### Table of crystals that contain bromine with their formation energy, mean nearest-neighbour distance and band gap

The table lists the formation energy, mean nearest-neighbour distance and band gap of 15 crystals that contain bromine, calculated with PBE+D3(BJ) in VASP 6.6.1.

| crystal | structure | formation energy (eV/atom) | mean nearest-neighbour distance (Å) | band gap (eV) |
|---|---|---|---|---|
| LiAlBrN | R3m | -0.311 | 2.03 | 0.0 |
| AlCuBrN | R3m | 0.046 | 2.05 | 0.0 |
| HfTiBrN2Cl | Pm | -1.720 | 2.21 | 1.1 |
| Zn2PBr | P3m1 | -0.401 | 2.37 | 0.0 |
| As2P5Br3 | Cm | -0.080 | 2.44 | 0.0 |
| SiPbBr6 | C2 | -0.914 | 2.50 | 2.0 |
| IrRuBr6 | P-31m | -0.451 | 2.50 | 0.0 |
| Rb2Na2Br2O | I4/mmm | -1.482 | 2.52 | 1.0 |
| ZrHfAs2Br2 | P2/m | -0.916 | 2.67 | 0.0 |
| CdBrCl | Cm | -1.123 | 2.70 | 2.9 |
| Mg2IBr3 | P3m1 | -1.626 | 2.72 | 3.0 |
| AgAsBr4 | R-3m | -0.355 | 2.78 | 0.0 |
| AgBiBr4 | R-3m | -0.540 | 2.91 | 0.0 |
| NbBi2SbBr2 | P-6m2 | -0.119 | 3.01 | 0.0 |
| CsHgBr3 | cubic perovskite | -1.209 | 3.04 | 0.0 |

The formation energy ranges from -1.720 eV/atom for HfTiBrN2Cl to 0.046 eV/atom for AlCuBrN. Crystals with a larger band gap mostly have a lower formation energy. The tendency does not hold for SiPbBr6 and CsHgBr3. Although SiPbBr6 has a larger band gap (2.0 eV against 0.0 eV), its formation energy is higher than that of CsHgBr3 (-0.914 eV/atom against -1.209 eV/atom). Compare CdBrCl with HfTiBrN2Cl as well. Here the larger band gap belongs to CdBrCl (2.9 eV, while HfTiBrN2Cl has 1.1 eV), and still CdBrCl shows a higher formation energy, namely -1.123 eV/atom against -1.720 eV/atom.